**Maximum gap near the Fermi level, substitution energy and distance to the site's neighbours for a set of arsenic-doped crystals that contain carbon**

This table lists the maximum gap near the Fermi level, substitution energy and distance to the site's neighbours of 7 arsenic-doped crystals that contain carbon. All values were calculated with PBEsol in VASP.

| crystal | crystal structure | defect | max. gap near the Fermi level (eV) | substitution energy (eV) | mean distance to neighbours (Å) |
|---|---|---|---|---|---|
| SiC5 | P3m1 | As-doped, +0.75% biaxial strain in the (0001) plane, cell of 54 atoms | 0.75 | 3.6 | 1.90 |
| C | P6_3/mmc | As-doped, cell of 48 atoms | 2.61 | 9.4 | 1.79 |
| GeSiC2 | P-4m2 | As-doped, cell of 32 atoms | 0.46 | 3.0 | 2.24 |
| Si3GeC4 | P3m1 | As-doped, cell of 32 atoms | 0.25 | 3.6 | 2.24 |
| TiSiC2 | P3m1 | As-doped, cell of 36 atoms | 0.92 | 1.0 | 2.44 |
| SiCO4 | I4_1md | As-doped, cell of 24 atoms | 1.83 | 7.3 | 1.73 |
| SiC | zinc blende | As-doped, cell of 54 atoms | 1.00 | 3.4 | 2.20 |

Across the table, a higher substitution energy tends to go with a smaller distance to the site's neighbours. As-doped Si3GeC4 and As-doped SiC are an example where the tendency fails: the substitution energy of As-doped Si3GeC4 is higher (3.6 eV against 3.4 eV), and still its distance to the site's neighbours, 2.24 Å, is larger than the 2.20 Å found for As-doped SiC. As-doped C has the highest substitution energy in the table, at 9.4 eV. The lowest substitution energy belongs to As-doped TiSiC2, at 1.0 eV. Each defect is neutral. Its energy is for atoms taken from or returned to the pure elements.